### Results for crystals that contain cadmium: effective electron mass, formation energy and density

We look at 6 crystals that contain cadmium in this table. The effective electron mass, formation energy and density were calculated with AM05, using VASP.

```
crystal            electron mass (mₑ)  formation energy (eV/atom)  density (g/cm³)
Cd4TeSe2S (Pm)                  0.062                      -0.524             5.47
MgCd2Se2S (Imm2)                0.135                      -0.802             4.58
CdSb2 (Pna2_1)                  0.112                       0.014             5.55
CdP2 (Pna2_1)                   0.520                      -0.128             4.19
Al4CdAs4S (R3m)                 0.125                      -0.449             3.93
ZnCd2Te3 (Cmc2_1)               0.070                      -0.407             5.76
```

The effective electron mass spans a range from 0.062 mₑ for Cd4TeSe2S to 0.520 mₑ for CdP2. Crystals with a larger effective electron mass tend to have a lower density. Compare MgCd2Se2S with Al4CdAs4S. The effective electron mass is 0.135 mₑ for MgCd2Se2S and 0.125 mₑ for Al4CdAs4S. By the tendency, you would expect the opposite of what we find: the density of MgCd2Se2S is higher, 4.58 g/cm³ against 3.93 g/cm³.